This table covers 7 films that contain indium. Its columns give the electron affinity, ionisation energy and band gap, computed with PBE+D3(BJ) using SIESTA 5.4.2. The atoms were not relaxed in these runs. That step had been done before, with PBE.

| crystal | crystal structure | film | electron affinity (eV) | ionisation energy (eV) | band gap (eV) |
|---|---|---|---|---|---|
| InAs(110) | zinc blende | 4.4 Å | 3.408 | 5.059 | 1.7 |
| GaIn2Sb2As(010) | Cm | 4.5 Å | 3.553 | 4.834 | 1.3 |
| MgAlInO4(11-20) | R3m | 5.0 Å | 3.881 | 5.489 | 1.6 |
| InAlN2(100) | Pna2_1 | 5.8 Å | 3.950 | 5.258 | 1.3 |
| In4SbAs3(11-20) | P3m1 | 6.7 Å | 4.008 | 4.948 | 0.9 |
| LiInTe2(11-20) | P3m1 | 6.9 Å | 4.123 | 5.308 | 1.2 |
| In5As3P2(11-20) | R3m | 6.5 Å | 4.279 | 4.935 | 0.7 |

The band gap and the electron affinity tend to go opposite ways. A larger band gap usually comes with a smaller electron affinity. There can be exceptions. Compare MgAlInO4(11-20) with GaIn2Sb2As(010). The band gap is 1.6 eV for MgAlInO4(11-20) and 1.3 eV for GaIn2Sb2As(010). The electron affinity is 3.881 eV for MgAlInO4(11-20) and 3.553 eV for GaIn2Sb2As(010). So here the trend breaks, since the electron affinity of MgAlInO4(11-20) is larger. In the table, InAs(110) has the largest band gap. That value is 1.7 eV. At the other end sits In5As3P2(11-20), with 0.7 eV.